The table lists 17 crystals that contain gallium with their minimum direct gaps. We calculated these values with G0W0@HSE06, using VASP 6.6.1. We used structures relaxed previously with HSE06. The mean atomic mass column requires no calculation. The formula alone determines it.

<table>
<tr><th>crystal</th><th>structure</th><th>minimum direct gap (eV)</th><th>mean atomic mass (u)</th></tr>
<tr><td>GaBN2</td><td>R3m</td><td>5.45</td><td>27.14</td></tr>
<tr><td>Sc2GaN3</td><td>C2/c</td><td>2.72</td><td>33.61</td></tr>
<tr><td>Al3GaP4</td><td>Amm2</td><td>2.60</td><td>34.32</td></tr>
<tr><td>AlGa2N3</td><td>P3m1</td><td>4.38</td><td>34.74</td></tr>
<tr><td>LiGaS2</td><td>I-42d</td><td>5.09</td><td>35.20</td></tr>
<tr><td>GaCuO2</td><td>R-3m</td><td>4.16</td><td>41.32</td></tr>
<tr><td>GaN</td><td>wurtzite</td><td>3.76</td><td>41.87</td></tr>
<tr><td>GaBAsP</td><td>Pmm2</td><td>1.33</td><td>46.61</td></tr>
<tr><td>SrGaSiH</td><td>P3m1</td><td>1.88</td><td>46.61</td></tr>
<tr><td>GaCuS2</td><td>I-42d</td><td>2.12</td><td>49.35</td></tr>
<tr><td>AlGaAsP</td><td>Pmm2</td><td>2.42</td><td>50.65</td></tr>
<tr><td>AgGaS2</td><td>P3m1</td><td>2.35</td><td>60.43</td></tr>
<tr><td>Ga2Cu2Se3S</td><td>C2</td><td>1.52</td><td>66.94</td></tr>
<tr><td>GaInAsP</td><td>Pmm2</td><td>1.34</td><td>72.61</td></tr>
<tr><td>GaAuS2</td><td>I-42d</td><td>1.13</td><td>82.70</td></tr>
<tr><td>Ga2TeSe</td><td>Ima2</td><td>0.66</td><td>86.50</td></tr>
<tr><td>Ga4InSb4P</td><td>I-4</td><td>1.11</td><td>91.17</td></tr>
</table>

GaBN2 has the largest minimum direct gap in the table, at 5.45 eV. Ga2TeSe has the smallest, at 0.66 eV. We observe an inverse trend between the mean atomic mass and the minimum direct gap. Exceptions may occur. AgGaS2 and GaBAsP form an exception. AgGaS2 leads in mean atomic mass, with 60.43 u against 46.61 u. Its minimum direct gap is larger nonetheless, with 2.35 eV against 1.33 eV. The mean minimum direct gap is 4.08 eV over the 4 crystals that contain nitrogen. It is 2.13 eV over the remaining crystals. The results say nothing about whether all of these crystals can be made. Several may exist only on paper.